For 7 films with (100) faces, the band gap, electron affinity and ionisation energy were calculated with rSCAN, using GPAW, and are given below. The calculations used structures previously relaxed with PBE.

```
crystal        crystal structure   film  band gap (eV)  electron affinity (eV)  ionisation energy (eV)
AlGa2As3(100)               Imm2  8.1 Å            1.4                    4.05                     5.4
Ga2O3(100)                  C2/m  6.1 Å            2.6                    4.93                     7.5
Te5Se(100)                    P2  5.8 Å            0.7                    4.86                     5.6
BaHCl(100)                P4/nmm  6.6 Å            3.7                    1.09                     4.8
GeO2(100)                   Pbcn  8.8 Å            2.1                    6.77                     8.8
LiAgF2(100)               Pmn2_1  6.3 Å            2.2                    4.48                     6.6
AlGa2P3(100)              Cmc2_1  5.8 Å            1.5                    4.55                     6.0
```

In most cases, a higher ionisation energy went with a larger electron affinity. One counterexample was LiAgF2(100), whose ionisation energy of 6.6 eV was higher than that of Te5Se(100), at 5.6 eV. Its electron affinity, 4.48 eV, was nevertheless smaller than the 4.86 eV found for Te5Se(100).